# Substitution energy and density of states near the Fermi level of point defects in crystals that contain ruthenium

I calculated the substitution energy and density of states near the Fermi level of 9 point defects in crystals that contain ruthenium with r2SCAN in GPAW, and the table below lists the results.

```
crystal	crystal structure	defect	substitution energy (eV)	DOS within 0.4 eV of the Fermi level (states/eV per atom)
RuBiO3	R3c	Pb-doped, cell of 30 atoms	-0.31	0.7
AlRu	CsCl type	As-doped, cell of 32 atoms	0.56	0.6
RuO2	P4_2/mnm	Cl-doped, cell of 24 atoms	2.44	0.6
LaRu2P2	I4/mmm	Ba-doped, cell of 25 atoms	0.95	0.5
YRu2Si2	I4/mmm	Hf-doped, cell of 25 atoms	1.11	0.4
Al2PtRu	Heusler	Cu-doped, cell of 32 atoms	2.02	0.3
RuB2	Pmmn	Fe-doped, cell of 24 atoms	0.80	0.3
RuWO5	Pmma	Nb-doped, cell of 28 atoms	-1.86	0.2
NbAlRu2	Heusler	Ta-doped, cell of 32 atoms	-0.30	0.1
```

In this set the density of states near the Fermi level is lowest for Ta-doped NbAlRu2 (0.1 states/eV per atom) and highest for Pb-doped RuBiO3 (0.7 states/eV per atom). In this set the substitution energy does not follow the density of states near the Fermi level in any clear way. All defects here are neutral. Their energies refer to exchanging atoms with the pure elements.